# The density of states near the Fermi level, work function and maximum atomic spin moment of films with (10-10) faces

Here are 10 films with (10-10) faces, each with its density of states near the Fermi level, work function and maximum atomic spin moment. None of these numbers is measured. They come from PBEsol calculations that I ran in VASP 6.6.1.

```
crystal,crystal structure,film,DOS within 0.2 eV of the Fermi level (states/eV per atom),work function (eV),max. spin moment of an atom (μB)
CoPt(10-10),R-3m,5.4 Å,1.25,5.1,2.0
CrPtSbP(10-10),–,"7 Å, P at the surface",0.57,4.9,3.1
CrAg2O2(10-10),–,"10 Å, Ag at the surface",0.31,4.5,2.6
Co2Cu(10-10),P-3m1,10.7 Å,0.91,4.6,1.8
MnCoS2(10-10),P-3m1,8.5 Å,0.65,5.1,2.6
Ni(10-10),hcp,8.5 Å,1.81,5.1,0.7
MnInCu4(10-10),P6_3mc,12.7 Å,0.41,4.5,3.9
CoRh(10-10),NiAs type,9.1 Å,1.39,5.0,1.8
CrPdSbAs(10-10),–,"7 Å, As at the surface",0.55,4.9,2.9
CrPdSb2(10-10),–,"7 Å, Sb at the surface",0.55,4.7,3.0
```

The density of states near the Fermi level and the work function largely move in step: the higher the one, the larger the other, as a rule. The rule does not hold for Co2Cu(10-10) compared with CrPdSbAs(10-10). Its density of states near the Fermi level is higher (0.91 states/eV per atom versus 0.55 states/eV per atom), but its work function is smaller (4.6 eV versus 4.9 eV).